For 11 films with (010) faces, density of states near the Fermi level and work function were calculated with r2SCAN+rVV10 in VASP. The table sums up what came out. We did not relax the structures in this step. That had already been done with r2SCAN.

| crystal | crystal structure | film | DOS within 0.2 eV of the Fermi level (states/eV per atom) | work function (eV) |
|---|---|---|---|---|
| NbW(010) | Cmme | 4.5 Å | 1.201 | 4.623 |
| PdPtSi2(010) | P2_1/m | 7.1 Å | 0.337 | 4.925 |
| YAl3Ni(010) | Pnma | 8.0 Å | 0.516 | 4.149 |
| WMoSi3Ge(010) | Amm2 | 6.8 Å | 0.691 | 4.358 |
| CoNiSi2(010) | Pmc2_1 | 11.5 Å | 0.433 | 4.219 |
| TaNbAsP(010) | Imm2 | 6.8 Å | 0.465 | 4.865 |
| TiSi(010) | Cmmm | 12.3 Å | 0.640 | 3.625 |
| HfTaNbC3(010) | Imm2 | 9.0 Å | 0.226 | 3.467 |
| NiGe(010) | Pnma | 6.9 Å | 0.469 | 4.729 |
| Ti2Ni2SiGe(010) | P2_1/m | 7.3 Å | 0.902 | 4.560 |
| TiGe2(010) | Fddd | 10.7 Å | 0.462 | 4.739 |

Knowing the work function of a crystal here tells you little about its density of states near the Fermi level. The largest work function in the table belongs to PdPtSi2(010), at 4.925 eV, and the smallest to HfTaNbC3(010), at 3.467 eV.